We look at 14 crystals that contain germanium in this table. The effective electron mass and band gap were calculated with revPBE, using SIESTA 5.4.2. The crystal structures were relaxed beforehand with a different method, PBEsol. The column for mean atomic mass needs no calculation. The formula gives it directly.

| crystal | structure | electron mass (mₑ) | mean atomic mass (u) | band gap (eV) |
|---|---|---|---|---|
| Ge3Sn3N8 | R-3m | 0.13 | 49.01 | 0.580 |
| Ge2SnN4 | R3m | 0.15 | 45.71 | 1.066 |
| ZnGeN2 | Pna2_1 | 0.18 | 41.51 | 1.988 |
| Si2GeSn3N8 | Pm | 0.26 | 42.64 | 1.286 |
| HfSi4GeN8 | F-43m | 0.31 | 33.97 | 3.090 |
| Si3Ge3N8 | R-3m | 0.36 | 29.59 | 2.708 |
| Si3Ge3N8 | R3 | 0.39 | 29.59 | 3.222 |
| Si6GeC7 | R3m | 0.43 | 23.23 | 1.548 |
| Si3Ge3N8 | Pm | 0.44 | 29.59 | 3.479 |
| Si5GeN8 | Pm | 0.52 | 23.22 | 4.098 |
| GeSe2 | I-42d | 0.61 | 76.86 | 1.623 |
| HfTiSiGeO8 | Pm | 0.95 | 37.92 | 1.829 |
| Sc2SiGeO7 | Cm | 2.44 | 27.51 | 4.492 |
| Si6GeCO16 | P-4 | 3.14 | 21.21 | 5.776 |

- In most cases a larger band gap goes with a larger effective electron mass.
- The tendency does not always hold. For HfSi4GeN8 the band gap is 3.090 eV, for GeSe2 it is 1.623 eV. The effective electron mass of HfSi4GeN8 is 0.31 mₑ, which is smaller than the 0.61 mₑ of GeSe2.
- The effective electron mass spans a range from 0.13 mₑ for Ge3Sn3N8 to 3.14 mₑ for Si6GeCO16.
- Among the crystals that contain oxygen, 3 in all, the mean effective electron mass is 2.18 mₑ. Among the others it is 0.34 mₑ.